Results for crystals that contain rubidium: band gap and formation energy

The following table summarises band gap and formation energy for 12 crystals that contain rubidium. The values were computed in VASP 6.6.1 at the r2SCAN level.

| crystal | structure | band gap (eV) | formation energy (eV/atom) |
|---|---|---|---|
| RbAlSiO4 | P6_3 | 5.266 | -3.07 |
| Rb2KAsClF5 | I4mm | 4.859 | -2.55 |
| CsRbAl2Cl6 | F-43m | 2.369 | -1.71 |
| Rb2Sn2O3 | R-3m | 1.357 | -1.61 |
| Rb2CdSe2O6 | R-3m | 4.406 | -1.44 |
| CsRbPdCl6 | F-43m | 1.534 | -1.43 |
| RbSn2N3O12 | R-3 | 3.265 | -0.57 |
| Rb3Bi | Fm-3m | 0.549 | -0.47 |
| RbCdP | P4/nmm | 0.944 | -0.45 |
| RbS3Br | R3m | 1.864 | -0.43 |
| CsRb3Au7Sn2 | R3m | 0.000 | -0.40 |
| RbAl6Au4 | P-6m2 | 0.000 | -0.37 |

For RbAl6Au4, a formation energy of -0.37 eV/atom is obtained, the highest in the table. The lowest, -3.07 eV/atom, is obtained for RbAlSiO4. Crystals with a larger band gap tend to have a lower formation energy, though not without exceptions. One departure from this is found for RbSn2N3O12 compared with Rb2Sn2O3. The band gap is larger for RbSn2N3O12 (3.265 eV against 1.357 eV), but the formation energy is higher (-0.57 eV/atom against -1.61 eV/atom). The 3 crystals that contain chlorine have a mean formation energy of -1.90 eV/atom, the others one of -0.98 eV/atom.